**Fermi velocity and density of states near the Fermi level across crystals of two elements**

For 14 crystals of two elements I calculated the Fermi velocity and density of states near the Fermi level with PBE, using FLEUR MaX-R8.1. The results are in the table below. All structures come from an earlier relaxation with PBEsol. The mean atomic mass column comes from the chemical formula alone.

| crystal | structure | mean Fermi velocity (×10⁵ m/s) | DOS within 0.2 eV of the Fermi level (states/eV per atom) | mean atomic mass (u) |
|---|---|---|---|---|
| Ta3Mo | P2/m | 4.7 | 1.04 | 160 |
| FeB | Cmcm | 2.7 | 0.78 | 33 |
| ScRu | CsCl type | 5.4 | 0.87 | 73 |
| TiAs | NiAs type | 2.7 | 0.82 | 61 |
| IrRu3 | P-6m2 | 6.1 | 0.75 | 124 |
| InP | rock salt | 7.3 | 0.52 | 73 |
| TiW | Cmmm | 4.1 | 1.35 | 116 |
| AgW2 | Fmmm | 5.2 | 0.70 | 159 |
| ZnAg | CsCl type | 14.2 | 0.24 | 87 |
| LuS | wurtzite | 2.0 | 1.49 | 104 |
| YB2 | P6/mmm | 6.0 | 0.32 | 37 |
| InSi | wurtzite | 8.1 | 0.45 | 71 |
| RhMo3 | P-6m2 | 3.9 | 1.00 | 98 |
| CrB | Cmcm | 3.4 | 0.66 | 31 |

Sorting by density of states near the Fermi level puts the crystals roughly, but not exactly, in order of falling Fermi velocity. ScRu does not fit the trend. Compared with CrB, its density of states near the Fermi level is higher (0.87 states/eV per atom against 0.66 states/eV per atom), while its Fermi velocity is higher (5.4 ×10⁵ m/s against 3.4 ×10⁵ m/s). I also found Ta3Mo and FeB going against it. With 1.04 states/eV per atom against 0.78 states/eV per atom, Ta3Mo has a higher density of states near the Fermi level than FeB, while its Fermi velocity of 4.7 ×10⁵ m/s is higher than that of FeB, which is 2.7 ×10⁵ m/s. Fermi velocity ranges from 2.0 ×10⁵ m/s for LuS up to 14.2 ×10⁵ m/s for ZnAg.